## Volume per atom and lattice parameter c of crystals of space group P4_2/nmc that contain carbon

Each row is one of 14 crystals of space group P4_2/nmc that contain carbon, and the columns give its volume per atom and lattice parameter c as calculated with PBE using VASP.

| crystal | volume per atom (Å³) | c (Å) |
|---|---|---|
| ErFe4C4 | 9.0 | 6.91 |
| TmFe4C4 | 8.9 | 6.91 |
| HoFe4C4 | 9.0 | 6.91 |
| TbFe4C4 | 9.1 | 6.92 |
| TmMn4C4 | 9.2 | 6.98 |
| ErMn4C4 | 9.2 | 6.99 |
| LaFe4C4 | 9.5 | 6.99 |
| YMn4C4 | 9.3 | 7.00 |
| ZrCo4C4 | 8.9 | 7.05 |
| YCo4C4 | 9.2 | 7.09 |
| SmCo4C4 | 9.4 | 7.13 |
| HoNi4C4 | 9.5 | 7.26 |
| TbNi4C4 | 9.6 | 7.26 |
| NdCr4C4 | 10.1 | 7.37 |

Where the lattice parameter c is larger, the volume per atom is usually larger too. One pair that goes against it is ZrCo4C4 (lattice parameter c 7.05 Å, volume per atom 8.9 Å³) and TmMn4C4 (lattice parameter c 6.98 Å, volume per atom 9.2 Å³). ZrCo4C4 has the larger lattice parameter c, yet its volume per atom is smaller.